# Crystals of four elements: volume per atom and formation energy

For 16 crystals of four elements, the volume per atom and formation energy were calculated with r2SCAN in GPAW 26.7.0. The results are listed in the table below. The mean atomic mass is obtained from the formula alone and is not an outcome of the calculations.

| crystal | structure | mean atomic mass (u) | volume per atom (Å³) | formation energy (eV/atom) |
|---|---|---|---|---|
| ZnHg2SeS2 | P3m1 | 101.61 | 25.0 | -0.4383 |
| MgMnTeSe | Pmm2 | 71.45 | 29.2 | -0.9964 |
| ZnCd3Te3S | Amm2 | 102.18 | 30.7 | -0.5588 |
| Sr3Zr3In2C2 | P-4m2 | 79.02 | 23.8 | -0.1667 |
| TiNbAl3Co3 | R-3m | 49.81 | 13.3 | -0.2048 |
| LiMgPdSn | F-43m | 64.09 | 16.9 | -0.5926 |
| Sr2IBr2Cl | P3m1 | 82.90 | 46.8 | -2.2900 |
| InB2Bi2As | Cm | 104.89 | 22.3 | 0.4617 |
| WMoSb2P2 | Cm | 97.54 | 18.2 | -0.0802 |
| Mg2TiGeO6 | R3 | 26.51 | 10.0 | -2.7596 |
| TiWSi2Ge2 | C2 | 72.19 | 14.7 | -0.2199 |
| Cs4GePb3Br12 | Im-3m | 109.24 | 39.8 | -1.5300 |
| LaNbPb2O6 | P4/mmm | 74.22 | 16.2 | -2.0469 |
| SrAl2B2O7 | R32 | 22.93 | 14.0 | -3.0437 |
| AlCoCuW | P4mm | 83.33 | 12.7 | 0.0964 |
| HfTi2MoSi4 | Pmm2 | 60.31 | 15.5 | -0.3824 |

The volume per atom is largest for Sr2IBr2Cl (46.8 Å³) and smallest for Mg2TiGeO6 (10.0 Å³). In most of the table, where the volume per atom is larger, the mean atomic mass is higher as well.

Compare LiMgPdSn (volume per atom 16.9 Å³, mean atomic mass 64.09 u) with AlCoCuW (volume per atom 12.7 Å³, mean atomic mass 83.33 u). The volume per atom is larger for LiMgPdSn, but the mean atomic mass is lower, contrary to the tendency. Averaged over the 4 crystals that contain titanium, the volume per atom is 13.4 Å³, compared with 24.6 Å³ for the rest.